Point defects in crystals that contain tin and their maximum atomic spin moment and distance to the site's neighbours

For 7 point defects in crystals that contain tin, we calculated the maximum atomic spin moment and distance to the site's neighbours with PBEsol as implemented in VASP 6.6.1.

| crystal | crystal structure | defect | max. spin moment of an atom (μB) | mean distance to neighbours (Å) |
|---|---|---|---|---|
| Ba3Hf2SnO9 | P4/mmm | 5.56% N | 0.509 | 2.10 |
| Sn3Se5S | – | Sb-doped, sheet, cell of 27 atoms | 0.138 | 2.90 |
| TiSn3S8 | R-3m | P-doped, cell of 24 atoms | 0.289 | 2.58 |
| SnF2 | P4_12_12 | 25% In | 0.426 | 2.20 |
| Si3SnO8 | Pmmm | Ag-doped, cell of 36 atoms | 0.350 | 2.01 |
| CaCu2SnSe4 | I-4 | Co-doped, cell of 32 atoms | 1.729 | 2.33 |
| SnO2 | – | 4.17% P, sheet | 0.296 | 2.53 |

Sb-doped Sn3Se5S shows the largest distance to the site's neighbours, 2.90 Å. At the other end, Ag-doped Si3SnO8 has the smallest distance to the site's neighbours, 2.01 Å. On the whole, the maximum atomic spin moment and the distance to the site's neighbours move in opposite directions, with a larger maximum atomic spin moment mostly matching a smaller distance to the site's neighbours. The tendency does not hold for Co-doped CaCu2SnSe4 and Ag-doped Si3SnO8. Although Co-doped CaCu2SnSe4 has a larger maximum atomic spin moment, 1.729 μB compared with 0.350 μB, its distance to the site's neighbours of 2.33 Å is larger than the 2.01 Å of Ag-doped Si3SnO8. For the 3 crystals that contain oxygen, the mean distance to the site's neighbours is 2.21 Å. The remaining crystals average 2.50 Å.